**Results for crystals of space group P4mm that contain oxygen: lattice parameter a and effective electron mass**

Collected below are the lattice parameter a and effective electron mass of 9 crystals of space group P4mm that contain oxygen, obtained from SCAN calculations carried out with VASP.

```
crystal    a (Å)  electron mass (mₑ)
ZrTiSn2O6  3.928               1.036
CaTaNO2    3.822               0.612
CaHfO3     4.014               0.541
HfGeO3     3.990               0.508
MgZrO3     3.919               0.455
MgHfO3     3.923               0.424
HfSnO3     4.038               0.327
CaZrPb2O6  4.131               0.287
CaHfPb2O6  4.099               0.278
```

- Within this set, ZrTiSn2O6 shows the largest effective electron mass and CaHfPb2O6 the smallest.
- Where the effective electron mass is larger, the lattice parameter a is usually smaller.
- The tendency is not without exceptions. Thus CaHfO3 has a larger effective electron mass than MgHfO3 (0.541 mₑ against 0.424 mₑ), yet its lattice parameter a is larger: 4.014 Å compared with 3.923 Å.